### Calculated values of lattice parameter c and volume per atom across crystals of the WC type

Using PET-MAD-S 1.6 as implemented in UPET, we computed the lattice parameter c and volume per atom of 14 crystals of the WC type. The table below summarizes these values.

```
crystal	c (Å)	volume per atom (Å³)
MoC	2.802	10.392
WC	2.854	10.534
HfN	2.912	11.758
NbAs	3.511	17.493
ZnPb	4.276	24.432
CuPt	4.302	13.691
TiCu	4.389	14.034
AgSb	4.435	22.866
TiV	4.567	15.601
ZrGa	4.609	19.678
HfTi	4.867	20.142
HgPb	5.265	28.198
LuMg	5.467	26.103
PbBi	5.840	31.678
```

Of all the entries, PbBi reaches the largest volume per atom, 31.678 Å³, whereas MoC shows the smallest, 10.392 Å³. As a rule, though not without exceptions, a larger lattice parameter c goes along with a larger volume per atom in this set. An exception is TiV: its lattice parameter c is larger than that of ZnPb (4.567 Å against 4.276 Å), yet its volume per atom is smaller (15.601 Å³ against 24.432 Å³). The comparison of CuPt with NbAs departs from the tendency as well, since CuPt has the larger lattice parameter c, 4.302 Å compared with 3.511 Å, while its volume per atom is smaller, at 13.691 Å³ against 17.493 Å³. The mean volume per atom is 28.103 Å³ among the 3 crystals that contain lead and 16.572 Å³ among the rest. ZnPb and CuPt have nearly the same lattice parameter c (4.276 Å and 4.302 Å), but their volume per atom differs clearly, at 24.432 Å³ and 13.691 Å³.